The following table contains calculated values of the band gap, volume per atom and formation energy for 10 crystals that contain gallium. The calculations were performed in VASP with r2SCAN. The mean atomic mass listed in the table is obtained from the formula and not from the calculations.

```
crystal,mean atomic mass (u),band gap (eV),volume per atom (Å³),formation energy (eV/atom)
GaPO4 (Pnma),27.4,4.62,10.5,-2.325
Ga4Br7 (R-3m),76.2,2.40,32.0,-0.861
Al5Ga2In3As10 (Pm),68.4,1.03,24.4,-0.506
AlGa2InP3N (Cm),48.5,0.27,18.8,-0.425
Ga4SbAs2P (P-42m),72.7,0.51,23.5,-0.373
Na2GaIn (F-43m),57.6,0.00,22.0,-0.175
GaInBiAs (Pmm2),117.1,0.00,30.1,-0.165
GaSb (R-3m),95.7,0.25,29.1,-0.149
GaSb3As4 (R3m),91.8,0.30,34.0,0.006
GaInBi2 (R-3m),150.6,0.00,28.4,0.095
```

Averaged over the 5 crystals that contain indium, the band gap is 0.26 eV. For the others, the average is 1.62 eV. The band gap tends to decrease as the formation energy increases. Crystals whose formation energy is higher mostly show a smaller band gap. The tendency is not followed by GaSb3As4 and Na2GaIn. Here GaSb3As4 has the higher formation energy, 0.006 eV/atom compared with -0.175 eV/atom, while its band gap of 0.30 eV is larger than the value of 0.00 eV for Na2GaIn.